Rhodium-doped crystals: change in volume per atom and distance to the site's neighbours

The table lists 9 rhodium-doped crystals. For each crystal it gives the change in volume per atom and distance to the site's neighbours. All values were calculated with MACE-MPA-0+D3(BJ) in MACE 0.3.16.

| crystal | crystal structure | defect | change in volume (%) | mean distance to neighbours (Å) |
|---|---|---|---|---|
| HfS2 | CdI2 type | Rh-doped, cell of 27 atoms | -2.52 | 2.44 |
| Cu2ZnSnS4 | I-4 | Rh-doped, cell of 32 atoms | -2.20 | 2.28 |
| SnS2 | R-3m | Rh-doped, cell of 36 atoms | -1.98 | 2.40 |
| PtAs2 | Pa-3 | Rh-doped, cell of 24 atoms | -0.58 | 2.46 |
| BaTiO3 | R3m | Rh-doped, cell of 35 atoms | -0.53 | 2.05 |
| ZnS | wurtzite | Rh-doped, cell of 36 atoms | -0.01 | 2.32 |
| MoSe2 | P6_3/mmc | Rh-doped, cell of 24 atoms | 0.51 | 2.50 |
| WS2 | P6_3/mmc | Rh-doped, cell of 24 atoms | 0.83 | 2.39 |
| Ga2O3 | C2/m | Rh-doped, cell of 30 atoms | 0.93 | 2.05 |

Of all crystals here, Rh-doped Ga2O3 has the largest change in volume per atom. Its value is 0.93 %. The smallest change in volume per atom is that of Rh-doped HfS2, at -2.52 %. In this table, the change in volume per atom and the distance to the site's neighbours show no clear relation. Split the table by whether the crystals contain sulfur. The 5 that do have a mean change in volume per atom of -1.18 %. The rest have 0.08 %.